# Results for point defects in crystals that contain lead: defect formation energy, maximum shift of a host atom and outward shift of the neighbours

We calculated the defect formation energy, maximum shift of a host atom and outward shift of the neighbours of 13 point defects in crystals that contain lead. The calculations used MACE-MPA-0 and were run in MACE 0.3.16.

| crystal | crystal structure | defect | defect formation energy (eV) | max. shift of a host atom (Å) | mean outward shift of neighbours (Å) |
|---|---|---|---|---|---|
| PbBi2Te4 | – | Bi-on-Pb antisite, sheet, cell of 28 atoms | 0.33 | 0.06 | -0.06 |
| SnPbTe2 | C2/m | Sn-on-Pb antisite, cell of 32 atoms | 0.25 | 0.05 | -0.04 |
| CaPdPb | P-62m | Ca-on-Pd antisite (next to 6 Ca and 3 Pb), cell of 27 atoms | 1.81 | 0.48 | 0.20 |
| SnPbSe2 | P4/mmm | Se vacancy (next to 2 Pb and 4 Sn), cell of 31 atoms | 2.00 | 0.08 | 0.06 |
| Pb5Se3S2 | C2/m | Pb-on-Se antisite (site 1 of 2), cell of 30 atoms | 2.46 | 0.11 | 0.06 |
| GePb | zinc blende | Pb-on-Ge antisite, cell of 32 atoms | 0.70 | 0.21 | 0.21 |
| PbS | rock salt | S-on-Pb antisite, cell of 32 atoms | 3.74 | 0.37 | 0.00 |
| CsPbBr3 | I4/mcm | Cs vacancy, cell of 29 atoms | 3.79 | 0.44 | 0.22 |
| PbTe | rock salt | Pb-on-Te antisite, cell of 32 atoms | 2.67 | 0.01 | 0.00 |
| Pd3Pb2S2 | R-3m | Pb vacancy (8-fold site), cell of 27 atoms | 1.28 | 0.03 | 0.03 |
| Pb2SeS | Pmmm | Se-on-S antisite, +0.75% biaxial strain in the (100) plane, cell of 32 atoms | -0.08 | 0.06 | 0.05 |
| SiPbC2 | P-4m2 | Pb-on-Si antisite, cell of 32 atoms | 3.70 | 0.32 | 0.31 |
| ZrTi2Pb3O9 | Cmm2 | Zr-on-Ti antisite, cell of 30 atoms | -0.28 | 0.16 | 0.16 |

The outward shift of the neighbours is largest for the Pb-on-Si antisite in SiPbC2 (0.31 Å) and smallest for the Bi-on-Pb antisite in PbBi2Te4 (-0.06 Å). As a tendency, the maximum shift of a host atom is larger in crystals whose outward shift of the neighbours is larger.

An exception to the trend: the Se vacancy in SnPbSe2 has a larger outward shift of the neighbours than the S-on-Pb antisite in PbS (0.06 Å against 0.00 Å), but a smaller maximum shift of a host atom (0.08 Å against 0.37 Å). The mean outward shift of the neighbours is -0.03 Å for the 3 crystals that contain tellurium, and 0.13 Å for the others.

We consider neutral defects only. Their energies assume that atoms are exchanged with the pure elements.